# Sheets that contain germanium compared by band gap and energy above the bulk

The values in the following table, the band gap and energy above the bulk of 7 sheets that contain germanium, were obtained from rev-vdW-DF2 calculations in Quantum ESPRESSO 7.5.

| crystal | form | band gap (eV) | energy above the bulk (J/m²) |
|---|---|---|---|
| SiGe2 | 4 layers | 0.0 | 0.81 |
| GaGeSbTe4 | 2 layers | 0.0 | 0.42 |
| GaGeBiTe4 | 2 layers | 0.0 | 0.40 |
| GeSnTeS | 3 layers | 0.0 | 0.52 |
| CdGeSe2 | single layer | 0.3 | 0.33 |
| ScGeSbTe4 | single layer | 0.5 | 0.33 |
| GeC | 5 layers | 0.6 | 0.34 |

The band gap and the energy above the bulk largely run against each other: a larger band gap usually comes with a lower energy above the bulk. Not every pair fits, however. Compared with CdGeSe2, GeC has the larger band gap, 0.6 eV against 0.3 eV, and still its energy above the bulk of 0.34 J/m² is higher than the 0.33 J/m² of CdGeSe2.